### Data for crystals of space group P-3m1 that contain oxygen: formation energy, volume per atom, band gap and density of states near the Fermi level

This table holds calculated formation energy, volume per atom, band gap and density of states near the Fermi level for 9 crystals of space group P-3m1 that contain oxygen. I ran the calculations in Quantum ESPRESSO at the PBE level. Band gaps calculated with PBE are usually smaller than measured ones.

```
crystal    formation energy (eV/atom)  volume per atom (Å³)  band gap (eV)  DOS within 0.2 eV of the Fermi level (states/eV per atom)
Zr4Mo2NO                      −0.8698                 16.06          0.000                                                      0.878
MgAu2SiO4                     −1.2153                 13.81          0.000                                                      0.678
YScTi2O6                      −3.1645                 12.29          0.000                                                      0.479
Li2MgSiO4                     −1.6590                 11.11          0.000                                                      0.465
AlGaHg2O4                     −1.4370                 13.06          0.000                                                      0.460
MgAg2SiO4                     −1.2551                 14.01          0.000                                                      0.421
NaTi2O3                       −2.4230                 10.55          0.000                                                      0.348
Hf2CO                         −1.6831                 12.35          0.000                                                      0.252
Mg3TeO2                       −1.5904                 14.75          0.000                                                      0.197
```

In this table the largest volume per atom belongs to Zr4Mo2NO, with 16.06 Å³, and the smallest volume per atom to NaTi2O3, with 10.55 Å³. I find that a larger volume per atom usually goes with a higher formation energy here. The tendency does not hold for Mg3TeO2 and MgAu2SiO4. The volume per atom of Mg3TeO2 is larger (14.75 Å³ against 13.81 Å³), but its formation energy (−1.5904 eV/atom) is lower than that of MgAu2SiO4 (−1.2153 eV/atom). With a volume per atom of 12.29 Å³ for YScTi2O6 and 12.35 Å³ for Hf2CO, the two are close in volume per atom. Their formation energy, however, is −3.1645 eV/atom and −1.6831 eV/atom.